## Crystals that contain niobium: formation energy and maximum atomic spin moment

We calculated the formation energy and maximum atomic spin moment of 10 crystals that contain niobium with PBE+U. The calculations used VASP. The table gives the results.

```
crystal       structure  formation energy (eV/atom)  max. spin moment of an atom (μB)
Li2EuNb2O7         Cmcm                       -3.02                               6.6
Mg2NbFeO6        P2_1/m                       -2.67                               4.3
Sr4NbFeO8          Cmmm                       -2.99                               4.3
SrNb2Mn2O9       Cmc2_1                       -2.69                               4.0
TaNbCr2O8          Amm2                       -2.83                               2.9
Rb3Nb3Co2O12      P-62m                       -2.38                               2.9
NbCoF6         P4_2/mcm                       -2.84                               2.8
RbNb2NiO7        Pmc2_1                       -2.37                               1.8
NbNiO3               P1                       -2.12                               1.7
LiNbV2O8           Pmmn                       -2.53                               0.0
```

- Formation energy and maximum atomic spin moment mostly run in opposite directions. A higher formation energy usually comes with a smaller maximum atomic spin moment.
- Mg2NbFeO6 and NbCoF6 go against this trend. The formation energy of Mg2NbFeO6 is higher (-2.67 eV/atom against -2.84 eV/atom). Yet its maximum atomic spin moment is larger: 4.3 μB against 2.8 μB.
- The highest formation energy in the table belongs to NbNiO3 (-2.12 eV/atom). The lowest formation energy belongs to Li2EuNb2O7 (-3.02 eV/atom).